This table covers 10 point defects in crystals that contain lithium. Listed are gap between filled and empty levels and outward shift of the neighbours, calculated at the r2SCAN level with VASP.

```
crystal,crystal structure,defect,gap between filled and empty levels (eV),mean outward shift of neighbours (Å)
LiH2N,I-4,"H vacancy (site 2 of 2), cell of 31 atoms",1.6,0.04
Li14P2N6O3,P-3,"N vacancy, cell of 24 atoms",0.6,-0.05
Li7NbO6,R3,"Li vacancy (site 2 of 3), cell of 27 atoms",0.3,0.15
LiInTe2,I-42d,"Li vacancy, cell of 31 atoms",0.0,-0.14
Rb2Li2SeS,P2_1/m,"Se vacancy, cell of 23 atoms",1.1,0.04
KLi2PS4,I-42m,"S-on-P antisite, cell of 32 atoms",0.2,0.09
Na2Li2TeSe,R3m,"Te vacancy, cell of 23 atoms",0.9,-0.06
LiF,rock salt,"Li vacancy, cell of 31 atoms",0.0,0.08
LiGaS2,Pna2_1,"S vacancy (site 2 of 2), cell of 31 atoms",2.8,0.10
LiZnP,half-Heusler,"Li-on-Zn antisite, cell of 24 atoms",0.0,0.03
```

The data show no consistent pattern between gap between filled and empty levels and outward shift of the neighbours.